Here are 11 crystals of four elements with their maximum zone-centre phonon frequency without LO shift, density and formation energy. The values come from MACE-MPA-0 calculations run in MACE 0.3.16.

```
crystal      structure  max. phonon at Γ, no LO shift (cm⁻¹)  density (g/cm³)  formation energy (eV/atom)
Na2MnCoAs2       P-4m2                                223.41              4.6                       -0.37
MnFeCoPt          P4mm                                252.98             11.4                       -0.12
CsAlBr2Cl2         R3m                                483.75              3.5                       -1.30
Pr2MgSnO6       P4/mmm                                804.27              6.7                       -2.70
InCu2BiO4         P2/m                                576.55              6.8                       -1.12
La2ScBiO6        Fm-3m                                746.12              6.8                       -2.59
PtIr3Si2Ge2       Amm2                                289.13             13.9                       -0.35
Zn4SiSnO8          I-4                                808.64              4.9                       -1.84
Mg2CdSnS4       P4/mmm                                298.64              4.1                       -0.86
LiMg2In2Ir3      P-4m2                                353.11             10.9                       -0.31
LiLaCu4Ge4        P4mm                                219.75              6.4                       -0.28
```

As a rule, though with exceptions, the formation energy is lower where the maximum zone-centre phonon frequency without LO shift is higher. This does not hold for LiMg2In2Ir3 and Na2MnCoAs2, though: the maximum zone-centre phonon frequency without LO shift of LiMg2In2Ir3 is higher (353.11 cm⁻¹ compared with 223.41 cm⁻¹), yet its formation energy is higher than that of Na2MnCoAs2 (-0.31 eV/atom compared with -0.37 eV/atom). Of all the crystals here, LiLaCu4Ge4 has the lowest maximum zone-centre phonon frequency without LO shift, 219.75 cm⁻¹, and Zn4SiSnO8 the highest, 808.64 cm⁻¹. The 4 crystals that contain oxygen have a mean maximum zone-centre phonon frequency without LO shift of 733.89 cm⁻¹, the others one of 302.97 cm⁻¹.